**Crystals that contain germanium: minimum direct gaps**

The table holds calculated minimum direct gaps of 17 crystals that contain germanium. Method: HSE06@PBE. Program: GPAW 26.7.0. The crystal structures were relaxed beforehand with rev-vdW-DF2, a different method. The mean atomic mass follows directly from the formula. It was not calculated.

```
crystal	mean atomic mass (u)	minimum direct gap (eV)
GeSnS2 (P4/nmm)	63.86	0.644
YGeSb3Te7 (P3m1)	118.33	0.663
Ge5Sn3TeSe7 (Pm)	87.48	1.064
Ge5Sn3Se5S3 (Pm)	75.64	1.098
Ge2NCl (Pmn2_1)	48.68	1.534
Ge3SnSe2S2 (Pm)	69.83	1.561
Zn2Ge3Sn3O8 (P4mm)	52.05	1.796
GePb7O8 (Cm)	103.19	1.983
GeSn3O4 (I4mm)	61.59	2.368
GeSn7O8 (Cm)	64.47	2.423
Ge3Cl8 (P2_1/c)	45.59	2.457
ZnGe2Sn3O6 (P4mm)	55.23	2.684
Ge3SnCl8 (P-6m2)	51.68	3.009
ZrGeO3 (I4/m)	42.37	3.040
ZnGeO2 (Cm)	42.50	3.238
GeF2 (rutile)	36.88	4.210
GeF2 (fluorite)	36.88	5.519
```

Where the mean atomic mass is higher, the minimum direct gap is mostly smaller. GePb7O8 does not follow this. Its mean atomic mass is higher than that of GeSnS2, 103.19 u against 63.86 u. Yet its minimum direct gap is larger: 1.983 eV against 0.644 eV. For the 3 crystals that contain sulfur, the minimum direct gap averages 1.101 eV. For the remaining crystals it averages 2.571 eV. The minimum direct gap is largest for GeF2 (fluorite) (5.519 eV) and smallest for GeSnS2 (0.644 eV).

Some of these crystals exist only on paper. Calculations of this kind cannot tell which ones can be made.